The gap between filled and empty levels, defect formation energy and maximum shift of a host atom given here for 6 point defects in crystals that contain aluminium are calculated values (r2SCAN, VASP).

```
crystal      crystal structure                                             defect  gap between filled and empty levels (eV)  defect formation energy (eV)  max. shift of a host atom (Å)
Al4SbP3                     Cm   P-on-Al antisite (site 4 of 4), cell of 32 atoms                                     0.543                         3.398                           0.15
Al3GaInP5                  R3m                   H interstitial, cell of 31 atoms                                     0.000                         1.954                           0.33
Al5B2P7                   Imm2         Al vacancy (site 1 of 3), cell of 27 atoms                                     0.000                         3.799                           0.52
Al7GaSb4As4                 Cm         As vacancy (site 2 of 4), cell of 31 atoms                                     0.000                         3.777                           0.48
Al3Ga5As8                   Cm  As-on-Ga antisite (site 1 of 5), cell of 32 atoms                                     0.103                         2.230                           0.15
Al2InSb3                 I-4m2                In-on-Al antisite, cell of 30 atoms                                     1.206                         0.032                           0.13
```

Averaged over the 3 crystals that contain gallium, the gap between filled and empty levels is 0.034 eV, while the other crystals give a mean of 0.583 eV. In general, the maximum shift of a host atom is smaller where the gap between filled and empty levels is larger.

Only neutral defects are considered, with the pure elements as reservoirs for the exchanged atoms.